### Effective electron mass, effective hole mass and minimum direct gap for crystals that contain gallium

The table gives effective electron mass, effective hole mass and minimum direct gap for 11 crystals that contain gallium, calculated with WC in GPAW 26.7.0. Geometries come from an earlier relaxation with r2SCAN. Mean atomic mass is taken from the formula rather than calculated.

| crystal | structure | electron mass (mₑ) | hole mass (mₑ) | minimum direct gap (eV) | mean atomic mass (u) |
|---|---|---|---|---|---|
| Ga3In3AsP5 | P3m1 | 0.05 | 0.13 | 0.522 | 65.29 |
| AlGaAg2S4 | I-4 | 0.18 | 0.58 | 1.398 | 55.09 |
| Ga2InAsP2 | I-4m2 | 0.06 | 0.12 | 0.663 | 65.19 |
| Ga3InN4 | P3m1 | 0.11 | 0.38 | 0.671 | 47.50 |
| GaAg2BiS4 | I-42m | 0.62 | 0.62 | 0.950 | 77.84 |
| YGa5N6 | P-3m1 | 0.24 | 1.01 | 0.814 | 43.46 |
| GaInP2 | P-4m2 | 0.07 | 0.16 | 0.888 | 61.62 |
| AlGaAg2Te4 | I-4 | 0.07 | 0.16 | 0.611 | 102.86 |
| Al2Ga6AsP7 | P3m1 | 0.29 | 0.31 | 1.268 | 47.75 |
| Ga3InP4 | P3m1 | 0.15 | 0.25 | 0.827 | 55.99 |
| GaB2Sb2As | Imm2 | 0.30 | 0.16 | 1.234 | 68.30 |

The effective hole mass and the effective electron mass broadly rise together in this table. Ga3InN4 goes against this. Its effective hole mass is larger than that of GaB2Sb2As (0.38 mₑ against 0.16 mₑ), yet its effective electron mass is smaller (0.11 mₑ against 0.30 mₑ). AlGaAg2S4 and Al2Ga6AsP7 give one more counter-example. With the larger effective hole mass of the two, 0.58 mₑ against 0.31 mₑ, AlGaAg2S4 still has the smaller effective electron mass: 0.18 mₑ against 0.29 mₑ. Taking the 5 crystals that contain phosphorus, the effective hole mass averages 0.19 mₑ, against 0.48 mₑ for the remainder. At the top of the range in effective hole mass stands YGa5N6, with 1.01 mₑ. At the bottom stands Ga2InAsP2, with 0.12 mₑ.